## Net spin moment per atom and density of states near the Fermi level of films with (110) faces

For 14 films with (110) faces, the net spin moment per atom and density of states near the Fermi level were calculated with LDA. The calculations were run in GPAW, and the results are collected in the table. The crystal structures had been relaxed with PBEsol before these calculations.

```
crystal          crystal structure                    film  net moment per atom (μB)  DOS within 0.2 eV of the Fermi level (states/eV per atom)
V2PtIr(110)                      –  8 Å, Pt at the surface                     0.000                                                        1.4
TiAu2(110)                  I4/mmm                  12.1 Å                     0.000                                                        0.8
Al5Co4Pt(110)               P4/mmm                   7.9 Å                     0.031                                                        0.8
ScTiFe2Sb2(110)                  –  8 Å, Sc at the surface                     0.035                                                        1.0
TiCo2Sn(110)               Heusler                   8.5 Å                     0.047                                                        0.9
AlCoCuW(110)                  P4mm                   3.9 Å                     0.187                                                        0.9
VAu4(110)                     I4/m                  13.6 Å                     0.429                                                        1.0
AlCo2Pt(110)                     –  8 Å, Pt at the surface                     0.555                                                        1.3
MnAu4(110)                    I4/m                  13.7 Å                     0.843                                                        0.4
FeCo2Pt(110)                     –  8 Å, Pt at the surface                     1.602                                                        1.2
Co(110)                        fcc                  11.0 Å                     1.629                                                        1.2
FePt(110)                   P4/mmm                   3.8 Å                     1.751                                                        1.0
Fe2CoPd(110)                P4/mmm                   5.7 Å                     1.951                                                        0.8
Fe(110)                        bcc                   3.9 Å                     2.449                                                        1.4
```

The net spin moment per atom cannot be told from the density of states near the Fermi level here, since no clear relation between the two is found. The mean net spin moment per atom is 1.558 μB for the 5 crystals that contain iron and 0.413 μB for all others.